The table below gives the band gap and ionisation energy of 6 films that contain chlorine, calculated with r2SCAN+D4 in VASP 6.6.1. The structures used here come from an earlier relaxation with PBEsol.

```
crystal	crystal structure	film	band gap (eV)	ionisation energy (eV)
Mg3H2Cl4(100)	I4/mmm	14.6 Å	4.52	7.76
BaCl2(001)	–	9 Å, Cl at the surface	6.02	7.18
LaCl3(0001)	P6_3/m	6.5 Å	4.24	7.09
Ba2ICl3(001)	–	9 Å, I at the surface	4.79	6.73
Sr4H7Cl(001)	–	14 Å, Cl at the surface	3.73	5.85
Sr2CN2Cl2(010)	C2/m	4.2 Å	3.79	5.40
```

The ionisation energy is highest for Mg3H2Cl4(100) and lowest for Sr2CN2Cl2(010), with values of 7.76 eV and 5.40 eV. On the whole, the ionisation energy and the band gap rise together: a higher ionisation energy mostly goes with a larger band gap. Compare Mg3H2Cl4(100) with BaCl2(001): the ionisation energy is 7.76 eV for Mg3H2Cl4(100) and 7.18 eV for BaCl2(001), so Mg3H2Cl4(100) has the higher ionisation energy. Its band gap, however, is smaller, 4.52 eV against 6.02 eV.